The values in the following table, the effective hole mass, minimum direct gap and effective electron mass of 13 crystals of three elements, were obtained from rSCAN calculations in Quantum ESPRESSO. The geometries were taken from an earlier relaxation with r2SCAN, a method different from the one used here. Unlike the other columns, the mean atomic mass is not calculated but taken from the chemical formula.

\begin{tabular}{lrrrrr}
\hline
crystal & structure & hole mass (mₑ) & mean atomic mass (u) & minimum direct gap (eV) & electron mass (mₑ) \\
\hline
CsNbO3 & Amm2 & 2.678 & 55 & 4.73 & 1.4 \\
LaScO3 & P3m1 & 1.891 & 46 & 4.23 & 1.0 \\
BaClF & P4/nmm & 1.618 & 64 & 5.96 & 0.5 \\
NaLiS2 & P6\_3/mmc & 0.965 & 24 & 1.67 & 0.7 \\
AlBN2 & P3m1 & 0.846 & 16 & 4.84 & 0.9 \\
CaZn3O4 & Amm2 & 0.822 & 38 & 1.66 & 0.3 \\
MgZrN2 & P3m1 & 0.567 & 36 & 3.40 & 0.8 \\
BaAu2O2 & I4\_1/amd & 0.463 & 113 & 1.96 & 0.3 \\
ZrCdN2 & P3m1 & 0.435 & 58 & 1.54 & 0.3 \\
YAl3N4 & Pm-3m & 0.424 & 28 & 2.08 & 0.3 \\
Zr3HfS8 & Amm2 & 0.424 & 59 & 1.23 & 0.2 \\
B2PN & P3m1 & 0.313 & 17 & 1.04 & 0.4 \\
B2PN & P-4m2 & 0.279 & 17 & 0.70 & 0.3 \\
\hline
\end{tabular}

The effective hole mass and the minimum direct gap largely go together: a larger effective hole mass usually comes with a larger minimum direct gap. NaLiS2 and MgZrN2 provide a counterexample. The effective hole mass of NaLiS2 is larger (0.965 mₑ against 0.567 mₑ), but the minimum direct gap of NaLiS2 is smaller (1.67 eV against 3.40 eV). If we separate the 4 crystals that contain oxygen from the rest, their mean effective hole mass is 1.464 mₑ, compared with 0.652 mₑ for the rest.